### Calculated density of states near the Fermi level and Fermi velocity of crystals that contain nitrogen

The table below summarises the density of states near the Fermi level and Fermi velocity of 12 crystals that contain nitrogen. All values were obtained from LDA calculations performed in FLEUR MaX-R8.1. Structural relaxation was carried out beforehand at the PBEsol level.

| crystal | structure | DOS within 0.2 eV of the Fermi level (states/eV per atom) | mean Fermi velocity (×10⁵ m/s) |
|---|---|---|---|
| ZrMoN2 | P-6m2 | 0.27 | 2.426 |
| TiWN2 | P3m1 | 0.24 | 2.498 |
| TiMoN2 | P3m1 | 0.42 | 2.505 |
| Ti2AlN | R-3m | 0.46 | 3.223 |
| HfN | wurtzite | 0.70 | 3.864 |
| BAsPN | P3m1 | 0.41 | 3.882 |
| WN | wurtzite | 0.68 | 3.971 |
| VWN2 | P-3m1 | 0.48 | 5.024 |
| Ti2CN | P4/mmm | 0.31 | 6.043 |
| TaMoCN | P4/mmm | 0.53 | 6.498 |
| ZrAlN2 | P-3m1 | 0.24 | 7.071 |
| TiN | rock salt | 0.41 | 7.271 |

The Fermi velocity and the density of states near the Fermi level do not appear to be related in any systematic way here. For HfN and BAsPN, the Fermi velocity differs only slightly (3.864 ×10⁵ m/s versus 3.882 ×10⁵ m/s), while the density of states near the Fermi level differs clearly (0.70 states/eV per atom versus 0.41 states/eV per atom).